Results for sheets that contain oxygen: ionisation energy, minimum direct gap and electron affinity

Below are the ionisation energy, minimum direct gap and electron affinity of 13 sheets that contain oxygen. All values come from HSE06@PBE calculations run in GPAW 26.7.0. Before the present calculations, each structure was relaxed with rev-vdW-DF2.

<table>
<tr><th>crystal</th><th>form</th><th>ionisation energy (eV)</th><th>minimum direct gap (eV)</th><th>electron affinity (eV)</th></tr>
<tr><td>SnPb2O3</td><td>single layer</td><td>5.147</td><td>3.2</td><td>1.92</td></tr>
<tr><td>GePbO2</td><td>2 layers</td><td>5.200</td><td>3.4</td><td>2.35</td></tr>
<tr><td>SnPbO2</td><td>single layer</td><td>5.333</td><td>3.5</td><td>1.93</td></tr>
<tr><td>MgSnO2</td><td>2 layers</td><td>5.438</td><td>2.6</td><td>3.43</td></tr>
<tr><td>CdH2O2</td><td>single layer</td><td>5.785</td><td>3.9</td><td>1.90</td></tr>
<tr><td>GeSnO2</td><td>single layer</td><td>6.235</td><td>3.0</td><td>3.67</td></tr>
<tr><td>Pb3SO6</td><td>single layer</td><td>6.751</td><td>3.8</td><td>3.01</td></tr>
<tr><td>WMoBr4O4</td><td>2 layers</td><td>7.559</td><td>2.3</td><td>5.39</td></tr>
<tr><td>MoBr2O2</td><td>single layer</td><td>7.616</td><td>2.4</td><td>5.29</td></tr>
<tr><td>CdMoTeO6</td><td>2 layers</td><td>8.944</td><td>4.7</td><td>4.45</td></tr>
<tr><td>WCl2O2</td><td>2 layers</td><td>8.966</td><td>3.3</td><td>5.67</td></tr>
<tr><td>SnSO4</td><td>single layer</td><td>8.977</td><td>5.6</td><td>3.37</td></tr>
<tr><td>As3H5O10</td><td>single layer</td><td>9.166</td><td>5.3</td><td>3.89</td></tr>
</table>

There is a positive tendency: where the ionisation energy is higher, the electron affinity is usually larger. SnSO4 is an exception to this: its ionisation energy is higher than that of WMoBr4O4 (8.977 eV against 7.559 eV), yet its electron affinity is smaller (3.37 eV against 5.39 eV). Of the crystals in the table, WCl2O2 has the largest electron affinity, at 5.67 eV, and CdH2O2 has the smallest electron affinity, at 1.90 eV. With ionisation energy values of 8.966 eV and 8.977 eV, WCl2O2 and SnSO4 are close in ionisation energy. Their electron affinity values, 5.67 eV and 3.37 eV, are not. A mean electron affinity of 5.04 eV is found for the 3 crystals that contain molybdenum. The other crystals average 3.11 eV.